**On the densities of states near the Fermi level of crystals of the NiAs type**

We calculated the densities of states near the Fermi level of 8 crystals of the NiAs type with PBE in GPAW. The table reports the results. The structures used here come from an earlier relaxation with r2SCAN. The mean atomic mass is not a result of the calculations. It follows directly from the formula.

```
crystal  mean atomic mass (u)  DOS within 0.2 eV of the Fermi level (states/eV per atom)
SiC                        20                                                      0.104
NbN                        53                                                      0.200
MoN                        55                                                      0.485
SiSn                       73                                                      0.511
AlSb                       74                                                      0.366
InAs                       95                                                      0.395
TaN                        97                                                      0.254
PtSi                      112                                                      0.364
```

Sorting the crystals by mean atomic mass leaves their densities of states near the Fermi level without a recognizable pattern. At 0.511 states/eV per atom, the density of states near the Fermi level of SiSn is the highest in the table. At the other end stands SiC, with 0.104 states/eV per atom.